**Computed defect formation energy, density of states near the Fermi level and outward shift of the neighbours of selected point defects in crystals that contain cadmium**

Calculated values of defect formation energy, density of states near the Fermi level and outward shift of the neighbours for 8 point defects in crystals that contain cadmium follow. Method: PBEsol. Program: VASP.

| crystal | crystal structure | defect | defect formation energy (eV) | DOS within 0.4 eV of the Fermi level (states/eV per atom) | mean outward shift of neighbours (Å) |
|---|---|---|---|---|---|
| Zr5CdPb3 | P6_3/mcm | Cd vacancy, cell of 35 atoms | 0.866 | 0.78 | -0.114 |
| CdSnAs2 | R-3m | As-on-Sn antisite, cell of 28 atoms | 0.479 | 0.51 | -0.106 |
| CdPt3 | Cu3Au type | Pt vacancy, cell of 31 atoms | 1.255 | 0.81 | -0.041 |
| Ti4AlCdC2 | P-6m2 | Al-on-Cd antisite, cell of 32 atoms | -0.415 | 0.52 | -0.016 |
| Cd2Rh | P4/mmm | Cd-on-Rh antisite, −0.8% biaxial strain in the (001) plane, cell of 24 atoms | 0.357 | 0.36 | 0.051 |
| Cd3Os4Si3 | C2/m | Cd-on-Os antisite (next to 5 Cd, 4 Os and 4 Si), cell of 30 atoms | -0.094 | 0.52 | 0.057 |
| Na5Cd2As3 | I4/mmm | Cd vacancy, cell of 29 atoms | 1.573 | 0.41 | 0.119 |
| SrCd2SbP | P3m1 | Sb-on-Cd antisite (4-fold site), cell of 30 atoms | 1.774 | 0.14 | 0.164 |

Of all entries, the Pt vacancy in CdPt3 shows the highest density of states near the Fermi level (0.81 states/eV per atom) and the Sb-on-Cd antisite in SrCd2SbP the lowest density of states near the Fermi level (0.14 states/eV per atom). In most cases, the outward shift of the neighbours is smaller where the density of states near the Fermi level is higher. One case against the trend: for the Al-on-Cd antisite in Ti4AlCdC2 the density of states near the Fermi level is 0.52 states/eV per atom and the outward shift of the neighbours is -0.016 Å, for the As-on-Sn antisite in CdSnAs2 the density of states near the Fermi level is 0.51 states/eV per atom and the outward shift of the neighbours is -0.106 Å. The higher density of states near the Fermi level here comes with the larger outward shift of the neighbours. The As-on-Sn antisite in CdSnAs2 and the Cd-on-Os antisite in Cd3Os4Si3 have nearly the same density of states near the Fermi level (0.51 states/eV per atom and 0.52 states/eV per atom) but clearly different outward shift of the neighbours (-0.106 Å and 0.057 Å). Defects are neutral. Energies refer to atoms exchanged with the pure elements.